The table lists the defect formation energy and density of states near the Fermi level of 12 point defects in crystals that contain aluminium, calculated with PBE in Quantum ESPRESSO 7.5.

\begin{tabular}{lrrrr}
\hline
crystal & crystal structure & defect & defect formation energy (eV) & DOS within 0.4 eV of the Fermi level (states/eV per atom) \\
\hline
AlRu & CsCl type & Ru-on-Al antisite, cell of 32 atoms & 3.666 & 0.84 \\
BaAlGe & P-6m2 & Ge vacancy, cell of 23 atoms & 2.279 & 0.63 \\
AlGaNi2 & Heusler & Ga vacancy, cell of 31 atoms & 1.728 & 0.49 \\
Zr2AlN & P6\_3/mmc & Al vacancy, cell of 31 atoms & 2.977 & 0.48 \\
Ti2TaAl11Ni2 & P4mm & Ni vacancy (next to 12 Al), cell of 31 atoms & 2.238 & 0.44 \\
Al4Ni & R-3m & Al interstitial, cell of 36 atoms & 1.913 & 0.40 \\
Al & hcp & N interstitial, −2.4\% biaxial strain in the (0001) plane, cell of 37 atoms & -0.673 & 0.39 \\
Al2CoRh & P4/mmm & Rh-on-Co antisite, cell of 32 atoms & -0.933 & 0.35 \\
Al4Ni2AgRu & R-3m & Ni vacancy, cell of 31 atoms & 1.234 & 0.33 \\
AlWCN & P3m1 & C vacancy, cell of 35 atoms & 0.651 & 0.32 \\
Al5CuWMo & P4/mmm & Cu-on-Mo antisite, cell of 32 atoms & 1.208 & 0.28 \\
AlGaSbP & R3m & Sb-on-Ga antisite, cell of 28 atoms & 1.407 & 0.07 \\
\hline
\end{tabular}

In general, the defect formation energy is higher where the density of states near the Fermi level is higher. Although the density of states near the Fermi level of the N interstitial in Al (0.39 states/eV per atom) is higher than that of the Sb-on-Ga antisite in AlGaSbP (0.07 states/eV per atom), the defect formation energy of the N interstitial in Al (-0.673 eV) is lower than that of the Sb-on-Ga antisite in AlGaSbP (1.407 eV). Likewise, the density of states near the Fermi level of the Rh-on-Co antisite in Al2CoRh (0.35 states/eV per atom) is higher than that of the Cu-on-Mo antisite in Al5CuWMo (0.28 states/eV per atom), while the defect formation energy of the Rh-on-Co antisite in Al2CoRh (-0.933 eV) is lower than that of the Cu-on-Mo antisite in Al5CuWMo (1.208 eV). The Ru-on-Al antisite in AlRu has the highest defect formation energy of all entries, 3.666 eV, while the Rh-on-Co antisite in Al2CoRh has the lowest defect formation energy, -0.933 eV.

The pure elements serve as the reference for exchanged atoms, and all defects are neutral.